# Crystals that contain nitrogen: transverse speed of sound, density of states near the Fermi level, elastic constant C11 and longitudinal speed of sound

Take 8 crystals that contain nitrogen. Their transverse speed of sound, density of states near the Fermi level, elastic constant C11 and longitudinal speed of sound were worked out with PBE in VASP, and that is what the table shows.

```
crystal  structure  transverse speed of sound (km/s)  DOS within 0.2 eV of the Fermi level (states/eV per atom)  C11 (GPa)  longitudinal speed of sound (km/s)
Ti4CN3       Pm-3m                               6.2                                                       0.37      592.1                              10.185
TaRuN       P4/nmm                               3.4                                                       0.73      518.8                               6.077
TiNb2N3     I4/mmm                               4.6                                                       0.47      498.4                               8.322
HfNbN2      P4/mmm                               3.6                                                       0.44      473.9                               6.623
ZrNbN2      P4/mmm                               4.3                                                       0.46      442.5                               7.770
WN        wurtzite                               2.3                                                       0.70      352.9                               5.357
Ni2CN       P4/mmm                               3.0                                                       0.79      351.9                               6.884
La3InN       Pm-3m                               2.5                                                       0.52      127.1                               4.284
```

The transverse speed of sound and the longitudinal speed of sound go the same way on the whole, in that the higher the one, the higher the other, as a rule rather than without fail. The tendency does not hold for every pair. TaRuN has the higher transverse speed of sound (3.4 km/s against 3.0 km/s for Ni2CN), yet its longitudinal speed of sound of 6.077 km/s is lower than that of Ni2CN, at 6.884 km/s.